The mean nearest-neighbour distance and formation energy of crystals that contain gold

Using SIESTA 5.4.2 and PBEsol, we calculated the mean nearest-neighbour distance and formation energy for 13 crystals that contain gold, and the table shows the results.

```
crystal	mean nearest-neighbour distance (Å)	formation energy (eV/atom)
AuSn (P4/mmm)	3.0198	-0.0533
AuSn2Pb2 (Aea2)	2.9101	-0.0538
Ag3Au (P-3m1)	2.8723	-0.0162
In8CdAu (C222)	2.8657	-0.0109
In7Au4Sb (P-43m)	2.8493	-0.1742
InAgAu4 (P-6m2)	2.7377	-0.0647
CuAgAu2Sn2 (Cmcm)	2.7090	-0.0739
Zn2AuRe (P4/mmm)	2.7018	0.0473
LiAu2 (Cmmm)	2.6981	-0.2246
Au2Cl3 (R-3c)	2.6241	-0.0703
LiAlCuAu (F-43m)	2.6100	-0.3232
HfAu4S4 (I-42m)	2.4854	-0.2553
Y2Au2S3O (Pm)	2.2537	-1.4961
```

Here formation energy and mean nearest-neighbour distance go hand in hand. Where the formation energy is higher, the mean nearest-neighbour distance is usually larger too. Zn2AuRe and AuSn2Pb2 go against this trend. Zn2AuRe has the higher formation energy (0.0473 eV/atom against −0.0538 eV/atom), yet its mean nearest-neighbour distance is smaller, at 2.7018 Å against 2.9101 Å. Zn2AuRe has the highest formation energy in the table, at 0.0473 eV/atom, and Y2Au2S3O the lowest, at −1.4961 eV/atom.